I ran LDA calculations in SIESTA for 9 crystals that contain aluminium, and the table below gives the minimum optical phonon frequency, density and volume per atom that came out of them.

| crystal | structure | min. optical phonon at Γ (cm⁻¹) | density (g/cm³) | volume per atom (Å³) |
|---|---|---|---|---|
| TiAl3 | I4/mmm | 206.75 | 3.53 | 15.147 |
| Al4CoRh | P4/mmm | 146.70 | 4.90 | 15.251 |
| YAl3 | P6_3/mmc | 131.79 | 3.79 | 18.629 |
| ZrAl3 | I4/mmm | 127.68 | 4.28 | 16.686 |
| Al2RhIr | P4/mmm | 125.85 | 11.15 | 13.000 |
| AlAg | I4_1/amd | 110.93 | 7.08 | 15.815 |
| AlCuPt2 | P4/mmm | 97.70 | 14.99 | 13.311 |
| AlBAs2 | R3m | 86.68 | 4.33 | 17.982 |
| AlBPN | P-6m2 | 51.42 | 2.48 | 13.881 |

TiAl3 comes out with the highest minimum optical phonon frequency in the table (206.75 cm⁻¹), and AlBPN with the lowest minimum optical phonon frequency (51.42 cm⁻¹). Between the volume per atom and the minimum optical phonon frequency I can see no clear relation in this table.